Crystals that contain titanium compared by Young's modulus, Debye temperature, density and formation energy

Here are 20 crystals that contain titanium. Their Young's modulus, Debye temperature, density and formation energy were calculated with SevenNet-0 in SevenNet 0.13.0.

```
crystal        structure  Young's modulus (GPa)  elastic Debye temperature (K)  density (g/cm³)  formation energy (eV/atom)
HfTi2CN2            Imm2                 348.86                            615             8.21                     -1.5404
Hf2Ti2NbC2N3        Imm2                 337.80                            562             9.20                     -1.3898
HfTiSi4             P2/c                 140.87                            395             6.20                     -0.5699
ZrHfTi4N6           C2/m                 300.81                            607             7.25                     -1.7507
ScTiBi2O6             R3                  97.15                            310             7.50                     -2.2453
ZrTi2NbN4         P4/mmm                 304.06                            636             6.48                     -1.5304
HfTi3Mn4            Fmmm                  98.60                            293             7.96                     -0.2754
Ti2TaPd3Si3         Amm2                 107.73                            294             8.33                     -0.7886
Ti4TaN5             Immm                 317.44                            624             7.43                     -1.6567
Sr2HfTiO6          Fm-3m                 238.24                            543             6.27                     -3.2881
TiTaCo2Rh2Ru2       Pmmm                 152.50                            308            11.39                     -0.3489
TiNbCo4            F-43m                 150.08                            371             8.32                     -0.2592
Ti2CuRu           P4/mmm                  85.26                            279             7.36                     -0.4272
Ti2GaCo3        P6_3/mmc                 116.29                            342             7.31                     -0.4462
Zr2HfTiSi8            Cm                 139.42                            411             5.42                     -0.6099
ZrHfTi2Si4            Pm                 163.77                            421             6.09                     -0.8352
HfTiRuN3            Imm2                 150.33                            364             9.36                     -1.0716
ZrTiC2            P4/mmm                 393.23                            763             5.73                     -0.7855
Sr2TiN2Cl2        I4/mmm                  82.97                            356             4.14                     -1.7390
Ba4ZrTi2SnO12       Pmm2                 179.34                            468             6.05                     -2.9559
```

The Young's modulus and the Debye temperature tend to move together: higher Young's modulus, higher Debye temperature. One exception is Ti2TaPd3Si3. Its Young's modulus is higher than that of Sr2TiN2Cl2 (107.73 GPa vs 82.97 GPa), but its Debye temperature is lower (294 K vs 356 K). TiTaCo2Rh2Ru2 and Zr2HfTiSi8 also break the trend: TiTaCo2Rh2Ru2 has the higher Young's modulus (152.50 GPa against 139.42 GPa), yet its Debye temperature is lower (308 K against 411 K). ZrTiC2 tops the table in Young's modulus with 393.23 GPa, while Sr2TiN2Cl2 sits at the bottom with 82.97 GPa. The Young's modulus averages 359.96 GPa over the 3 crystals that contain carbon and 166.17 GPa over the rest.